Crystals that contain magnesium with their calculated band gap and mean nearest-neighbour distance

Listed are 7 crystals that contain magnesium and their band gap and mean nearest-neighbour distance. The calculations used revPBE+D3(BJ) and were carried out in GPAW 26.7.0.

| crystal | band gap (eV) | mean nearest-neighbour distance (Å) |
|---|---|---|
| MgHgS2 (P-4m2) | 1.362 | 2.46 |
| MgZnO2 (P4/mmm) | 1.685 | 2.12 |
| MgAl2C2 (P-3m1) | 1.713 | 2.09 |
| MgCdSe2 (I-42d) | 1.814 | 2.56 |
| MgCdTe2 (I-42d) | 1.833 | 2.76 |
| MgS (rock salt) | 3.033 | 2.56 |
| MgO (rock salt) | 4.958 | 2.10 |

Knowing the band gap of a crystal here says little about its mean nearest-neighbour distance. MgO has the largest band gap in the table, 4.958 eV. The smallest band gap belongs to MgHgS2, at 1.362 eV.